In this section we look at 10 crystals of two elements, whose Young's modulus and density were calculated with PBE in the unnamed plane-wave code and are given in the table below.

| crystal | structure | Young's modulus (GPa) | density (g/cm³) |
|---|---|---|---|
| FeIr3 | Cu3Au type | 407 | 18.77 |
| MoN | NiAs type | 319 | 9.08 |
| Pt5Rh3 | I4/mmm | 251 | 17.72 |
| MoO2 | P4_2/mnm | 249 | 6.10 |
| RuSb2 | Pnnm | 191 | 8.73 |
| YP | rock salt | 144 | 4.37 |
| Si5Sn | P3m1 | 119 | 3.15 |
| LaAs | rock salt | 99 | 5.98 |
| Cr2F5 | C2/c | 70 | 3.52 |
| SnSb | rock salt | 65 | 6.74 |

- On the whole, crystals with a higher density also tend to have a higher Young's modulus, although the trend is not without exceptions.
- Looking closely, SnSb and YP do not fit the pattern. The density is 6.74 g/cm³ for SnSb and 4.37 g/cm³ for YP, while the Young's modulus is 65 GPa for SnSb and 144 GPa for YP, so the Young's modulus of SnSb is lower.
- In the table, FeIr3 has the highest Young's modulus and SnSb the lowest, with values of 407 GPa and 65 GPa respectively.